Computed minimum optical phonon frequency, density and volume per atom for a set of crystals that contain nickel

VASP calculations at the r2SCAN level supplied the minimum optical phonon frequency, density and volume per atom of the 13 crystals that contain nickel collected here.

```
crystal                min. optical phonon at Γ (cm⁻¹)  density (g/cm³)  volume per atom (Å³)
FeNi (P4/mmm)                                   209.34             8.52                  11.2
NiCu (P4/mmm)                                   200.36             9.29                  10.9
MgNiBi (half-Heusler)                           154.70             8.12                  19.9
NiSn (NiAs type)                                135.09             8.65                  17.0
NiSb (NiAs type)                                131.58             8.75                  17.1
NiW2 (fluorite)                                 125.00            15.13                  15.6
ScNi2 (cubic Laves)                             120.50             6.70                  13.4
NiCuPdSn (Pmmm)                                 116.62            10.14                  14.2
NiGe (Pnma)                                     103.39             8.21                  13.3
NiBi (NiAs type)                                 93.00            11.53                  19.3
NiMo (Pmma)                                      58.49             9.95                  12.9
AlNi4Ge3 (Im-3m)                                 30.57             8.13                  12.2
SrNi2As2 (I4/mmm)                               -36.95             6.51                  18.1
```

Of all the crystals listed, FeNi has the highest minimum optical phonon frequency (209.34 cm⁻¹) and SrNi2As2 the lowest minimum optical phonon frequency (-36.95 cm⁻¹). Set against each other, the minimum optical phonon frequencies and volumes per atom of these crystals scatter without a clear pattern.

In the table, negative phonon frequencies stand for imaginary ones. An imaginary frequency means the structure is not stable in this form.